### Crystals of four elements: minimum direct gap and effective hole mass

For this exercise I calculated the minimum direct gap and effective hole mass of 9 crystals of four elements with LDA, running SIESTA, and collected the results in the table below. All calculations start from structures relaxed with another method, PBEsol. I did not calculate the mean atomic mass. It comes directly from the chemical formula.

| crystal | minimum direct gap (eV) | mean atomic mass (u) | hole mass (mₑ) |
|---|---|---|---|
| Mg6Zn2Te7Se (Imm2) | 0.424 | 78.05 | 0.289 |
| AlGa2In2P5 (R3m) | 0.873 | 55.09 | 0.206 |
| KLiTa2O6 (C2) | 4.245 | 50.39 | 1.553 |
| YScInN3 (Imm2) | 1.408 | 48.45 | 0.608 |
| Zn2GeSnN4 (Pc) | 1.038 | 47.27 | 0.350 |
| AlGaInN3 (Cm) | 1.507 | 42.26 | 0.455 |
| ScZnInO4 (R3m) | 1.905 | 41.31 | 0.830 |
| TaNbAl2O8 (Pnc2) | 2.908 | 37.98 | 1.415 |
| TiMn2SnO6 (R3) | 0.674 | 37.24 | 1.374 |

No crystal in the table has a minimum direct gap above that of KLiTa2O6 (4.245 eV) or below that of Mg6Zn2Te7Se (0.424 eV). As a rule, where the minimum direct gap is larger, the effective hole mass is larger too. Not every pair fits. The effective hole mass of AlGaInN3 is smaller than that of TiMn2SnO6 (0.455 mₑ against 1.374 mₑ), although the minimum direct gap of AlGaInN3 is larger (1.507 eV against 0.674 eV). The 4 crystals that contain oxygen have a mean minimum direct gap of 2.433 eV. For the others the mean is 1.050 eV.